Values of density and volume per atom calculated for crystals of three elements

Calculations with PET-OMAD-S, carried out in UPET, provided the density and volume per atom of the 11 crystals of three elements given in the table. The mean atomic mass is not a calculated quantity. It follows directly from the chemical formula.

| crystal | structure | density (g/cm³) | mean atomic mass (u) | volume per atom (Å³) |
|---|---|---|---|---|
| TiTaW2 | P-3m1 | 15.36 | 149.12 | 16.12 |
| Cd5Te3Se2 | C2/m | 7.27 | 110.28 | 25.20 |
| CsMgBr3 | P6_3/mmc | 4.13 | 79.39 | 31.92 |
| AlCoAg2 | P4/mmm | 8.84 | 75.41 | 14.16 |
| Hf2TiN3 | P2_1/m | 11.54 | 74.48 | 10.72 |
| YAlPd | P-62m | 6.35 | 74.10 | 19.37 |
| TaCrC2 | P-6m2 | 9.37 | 64.24 | 11.39 |
| Li2InSb | P4/mmm | 5.27 | 62.62 | 19.72 |
| La2Sn2O7 | Fd-3m | 6.74 | 57.02 | 14.04 |
| K3Br2Cl | P-6m2 | 2.58 | 52.09 | 33.57 |
| Mg3AsP | Cmme | 2.66 | 35.76 | 22.31 |

Of the crystals listed, K3Br2Cl has the largest volume per atom (33.57 Å³) and Hf2TiN3 the smallest volume per atom (10.72 Å³). Where the volume per atom is larger, the density is mostly lower. This trend is not followed by TiTaW2 and TaCrC2. For TiTaW2, the volume per atom is 16.12 Å³ and the density is 15.36 g/cm³, while for TaCrC2 they are 11.39 Å³ and 9.37 g/cm³. Thus the volume per atom of TiTaW2 is larger, but its density is higher. Since density is the mean atomic mass divided by the volume per atom, the greater density of TiTaW2 relative to TaCrC2 results from its heavier atoms (149.12 u against 64.24 u), despite its larger volume per atom. An additional case in which the trend is not obeyed is given by Cd5Te3Se2 and YAlPd. Of the two, the larger volume per atom is found for Cd5Te3Se2, at 25.20 Å³ versus 19.37 Å³, while the density of Cd5Te3Se2 is higher, at 7.27 g/cm³ versus 6.35 g/cm³. The atoms of Cd5Te3Se2 are on average heavier than those of YAlPd, at 110.28 u and 74.10 u respectively. For this reason Cd5Te3Se2 is the denser of the two, although its volume per atom is larger.